A table of computed maximum atomic spin moment and gap between filled and empty levels for point defects in crystals that contain indium

Computed values of the maximum atomic spin moment and gap between filled and empty levels are given for 7 point defects in crystals that contain indium. We used r2SCAN within VASP 6.6.1.

| crystal | crystal structure | defect | max. spin moment of an atom (μB) | gap between filled and empty levels (eV) |
|---|---|---|---|---|
| InS | Pnnm | Mn-doped, cell of 32 atoms | 4.1 | 0.42 |
| ScInN2 | Cm | Sc vacancy (site 2 of 3), cell of 35 atoms | 0.5 | 0.31 |
| Sc4AlInN6 | C2/m | F interstitial, cell of 49 atoms | 0.5 | 0.80 |
| Na3In2CoO6 | C2/m | 16.7% N | 0.5 | 0.27 |
| GaInO3 | P6_3/mmc | As-doped, cell of 30 atoms | 0.3 | 0.00 |
| Ga2InP3 | P6_3mc | P vacancy (next to 1 Ga and 3 In), cell of 35 atoms | 0.2 | 0.00 |
| In4AsP3 | P-43m | P vacancy, cell of 31 atoms | 0.1 | 0.00 |

A larger maximum atomic spin moment usually goes with a larger gap between filled and empty levels in this set. The trend does not hold for Mn-doped InS and the F interstitial in Sc4AlInN6. Mn-doped InS has a maximum atomic spin moment of 4.1 μB, which is larger than the 0.5 μB of the F interstitial in Sc4AlInN6. Its gap between filled and empty levels of 0.42 eV is still smaller than the 0.80 eV of the F interstitial in Sc4AlInN6.